This table brings together the outward shift of the neighbours and maximum shift of a host atom of 6 tin vacancies. The numbers come from calculations with optB88-vdW in CP2K.

```
crystal     crystal structure                                       defect  mean outward shift of neighbours (Å)  max. shift of a host atom (Å)
TaSn4S10                P-3m1   Sn vacancy (site 2 of 2), cell of 44 atoms                                 -0.12                          0.253
ZrSnS4                   P2/m                 Sn vacancy, cell of 23 atoms                                 -0.08                          0.871
GeSn2Te2Se               P3m1  Sn vacancy (next to 6 Te), cell of 23 atoms                                 -0.07                          0.448
NbSnS4                  P-3m1                 Sn vacancy, cell of 23 atoms                                 -0.05                          1.026
PtSnS4                  P-3m1                 Sn vacancy, cell of 23 atoms                                 -0.02                          1.091
SnTe                rock salt                 Sn vacancy, cell of 31 atoms                                  0.01                          0.049
```

There is no clear link between the outward shift of the neighbours and the maximum shift of a host atom in these results. The maximum shift of a host atom spans from 0.049 Å for the Sn vacancy in SnTe up to 1.091 Å for the Sn vacancy in PtSnS4.